We run SIESTA with PBEsol on 8 crystals of space group Pmmm and report their calculated maximum atomic spin moment, degree of spin polarisation near the Fermi level and density of states near the Fermi level in the table. We take the crystal structures as relaxed with PBE and do not relax them again.

| crystal | max. spin moment of an atom (μB) | degree of spin polarisation (%) | DOS within 0.2 eV of the Fermi level (states/eV per atom) |
|---|---|---|---|
| MnFeNi5Pt | 3.336 | 41.12 | 0.7 |
| MnFePd5Pt | 3.852 | 12.14 | 0.8 |
| CoNi2Cu3 | 1.717 | 55.04 | 0.8 |
| MnFePdPt | 3.805 | 60.99 | 1.0 |
| FeNiPt2 | 3.106 | 49.15 | 1.1 |
| CoNiRu2 | 1.040 | 5.21 | 1.3 |
| NiPdPt2 | 0.829 | 39.59 | 1.6 |
| Ni5Pt | 0.685 | 75.97 | 1.7 |

Where the maximum atomic spin moment is larger, the density of states near the Fermi level is usually lower. An exception is MnFePd5Pt, whose maximum atomic spin moment of 3.852 μB is larger than that of MnFeNi5Pt (3.336 μB), while its density of states near the Fermi level, 0.8 states/eV per atom, is higher than that of MnFeNi5Pt, 0.7 states/eV per atom.